# Table of work function and density of states near the Fermi level for films with (001) faces

The table below gives the work function and density of states near the Fermi level of 13 films with (001) faces, which I calculated with WC in GPAW. The geometries come from a prior relaxation with r2SCAN.

| crystal | crystal structure | film | work function (eV) | DOS within 0.2 eV of the Fermi level (states/eV per atom) |
|---|---|---|---|---|
| TiIrSi2(001) | P2_1/m | 6.0 Å | 4.9 | 0.837 |
| GeC(001) | rock salt | 6.5 Å | 4.7 | 0.438 |
| TaAg(001) | P4/nmm | 18.1 Å | 4.7 | 1.081 |
| RhGe(001) | Pnma | 12.9 Å | 4.6 | 0.473 |
| AlMoB(001) | Cmcm | 6.2 Å | 4.5 | 0.694 |
| AuSnSb(001) | P2_13 | 10.0 Å | 4.4 | 0.350 |
| VO2(001) | P4_2/mnm | 7.0 Å | 4.4 | 0.495 |
| VC(001) | rock salt | 10.3 Å | 4.3 | 0.575 |
| ZrC(001) | rock salt | 14.0 Å | 4.1 | 0.166 |
| MnAl12(001) | Im-3 | 11.1 Å | 4.0 | 0.405 |
| Mo(001) | bcc | 7.8 Å | 4.0 | 1.391 |
| ZrSi(001) | Pnma | 7.9 Å | 3.9 | 0.904 |
| YAs(001) | rock salt | 5.7 Å | 3.9 | 0.045 |

At the top end of density of states near the Fermi level is Mo(001) with 1.391 states/eV per atom. At the bottom end is YAs(001) with 0.045 states/eV per atom. I see no clear relation between work function and density of states near the Fermi level in this table.